### Crystals of space group P4/mmm that contain fluorine and their band gap, static permittivity and electronic permittivity

The table holds 12 crystals of space group P4/mmm that contain fluorine. It lists their band gap, static permittivity and electronic permittivity. VASP 6.6.1 was used to compute these with PBE.

```
crystal  band gap (eV)  static relative permittivity  electronic relative permittivity
YHF2              4.05                             7                             2.327
SrCaF4            6.77                             8                             2.238
CaCdF4            4.05                             9                             2.506
SrCdF4            3.90                             9                             2.498
ScHF2             2.97                             9                             2.792
BaCaF4            6.25                            11                             2.323
CsRbF2            5.09                            11                             2.180
BaCdF4            3.80                            12                             2.594
CaMgF4            6.14                            14                             2.208
CdPbF4            2.93                            16                             3.158
CaZnF4            4.11                            18                             2.532
InHF2             0.96                            24                             2.766
```

The largest band gap belongs to SrCaF4, with 6.77 eV. The smallest belongs to InHF2, with 0.96 eV. Crystals with a larger band gap mostly have a lower electronic permittivity. This is a tendency, not a strict rule. SrCaF4 and CsRbF2 go against this tendency. SrCaF4 has the larger band gap, 6.77 eV against 5.09 eV. Yet its electronic permittivity is higher, 2.238 against 2.180. Another exception follows from CaZnF4 and SrCdF4. For CaZnF4, the band gap is 4.11 eV. For SrCdF4, it is 3.90 eV. So CaZnF4 has the larger band gap. The electronic permittivity of CaZnF4, however, is higher: 2.532 against 2.498. Only one element differs along CaCdF4 4.05 eV, SrCdF4 3.90 eV, BaCdF4 3.80 eV. It moves down the periodic table within its group. The band gap goes down each time.